# The distance to the site's neighbours and gap between filled and empty levels of selenium-doped crystals that contain sulfur from calculation

For 7 selenium-doped crystals that contain sulfur I computed the distance to the site's neighbours and gap between filled and empty levels with LDA. The calculations were carried out in CP2K 2026.2, and the table summarizes the results.

```
crystal,crystal structure,defect,mean distance to neighbours (Å),gap between filled and empty levels (eV)
CdZnS2,P3m1,"Se-doped, cell of 36 atoms",2.4830,1.188
SnS2,Fd-3m,"Se-doped, cell of 24 atoms",2.6607,0.756
Ge4SnTe4S,R3m,"Se-doped, cell of 30 atoms",2.8712,0.420
ZnHgS2,Cm,"Se-doped, cell of 36 atoms",2.4904,0.382
HgS,zinc blende,"Se-doped, cell of 32 atoms",2.6173,0.000
InSbTe2S,R3m,"Se-doped, cell of 35 atoms",2.7641,0.000
Cu3TeS3Cl,R3m,"Se-doped, cell of 32 atoms",2.3578,0.000
```

Across this set, the gap between filled and empty levels does not follow the distance to the site's neighbours in any clear way. Averaged over the 3 crystals that contain tellurium, the gap between filled and empty levels is 0.140 eV. For the other crystals the mean is 0.582 eV. With distances to the site's neighbours of 2.4830 Å and 2.4904 Å, Se-doped CdZnS2 and Se-doped ZnHgS2 are almost alike in this respect. Their gaps between filled and empty levels, however, are distinctly different: 1.188 eV and 0.382 eV.